I calculated the density and volume per atom of 11 crystals of two elements with PBE, using VASP 6.6.1, and the values are collected in the table below. The mean atomic mass is not something I calculated. It follows directly from the formula.

\begin{tabular}{lrrr}
\hline
crystal & mean atomic mass (u) & density (g/cm³) & volume per atom (Å³) \\
\hline
Sb5Se (P6/mmm) & 115 & 6.5 & 29.32 \\
AlW3 (ReO3 type) & 145 & 9.9 & 24.19 \\
Be3Bi2 (P6/mmm) & 89 & 6.4 & 23.26 \\
Sn2C (antifluorite) & 83 & 6.5 & 21.25 \\
YbTi3 (Fm-3m) & 79 & 6.7 & 19.62 \\
PbO2 (I4\_1/amd) & 80 & 7.9 & 16.83 \\
NbW2 (I4/mmm) & 154 & 15.3 & 16.71 \\
ZrB2 (rutile) & 38 & 4.3 & 14.66 \\
LiF (R-3m) & 13 & 2.2 & 9.64 \\
B3N (ReO3 type) & 12 & 2.3 & 8.50 \\
MoC3 (Cu3Au type) & 33 & 6.5 & 8.47 \\
\hline
\end{tabular}

There is a loose tendency for crystals with a higher mean atomic mass to have a higher density too. One case that goes against this is Sb5Se and PbO2: Sb5Se has the higher mean atomic mass of the two (115 u against 80 u), yet its density of 6.5 g/cm³ is lower than the 7.9 g/cm³ of PbO2. Although the atoms of Sb5Se are heavier than those of PbO2, each takes up more room (29.32 Å³ against 16.83 Å³), and that is why Sb5Se is the less dense of the two. The density ranges from 2.2 g/cm³ for LiF up to 15.3 g/cm³ for NbW2.